### Band gaps of crystals that contain aluminium

Table 1 gives calculated values of band gaps for 9 crystals that contain aluminium. The calculations used LAK and were run in VASP. The geometries used here come from an earlier relaxation with PBE. Unlike the other columns, the mean atomic mass comes from the formula alone.

| crystal | structure | mean atomic mass (u) | band gap (eV) |
|---|---|---|---|
| AlAg | P4/mmm | 67 | 0.0 |
| AlIn3O6 | Cm | 47 | 1.7 |
| Al2CoNi | P4/mmm | 43 | 0.0 |
| InAlN2 | Pmn2_1 | 42 | 1.7 |
| Al5B2As5P2 | R3m | 42 | 0.9 |
| AlGaIn2O6 | R3 | 42 | 2.8 |
| HfAl2GeO6 | P4/mmm | 40 | 2.5 |
| Sc2Al3GaN6 | Cm | 27 | 2.2 |
| AlPO4 | P2_1 | 20 | 5.7 |

Crystals with a higher mean atomic mass tend to have a smaller band gap. A counterexample is found in AlGaIn2O6 and Sc2Al3GaN6. With 42 u against 27 u, AlGaIn2O6 has the higher mean atomic mass. With 2.8 eV against 2.2 eV, its band gap is still larger than that of Sc2Al3GaN6. The 4 crystals that contain oxygen have a mean band gap of 3.2 eV. The remaining crystals average 1.0 eV.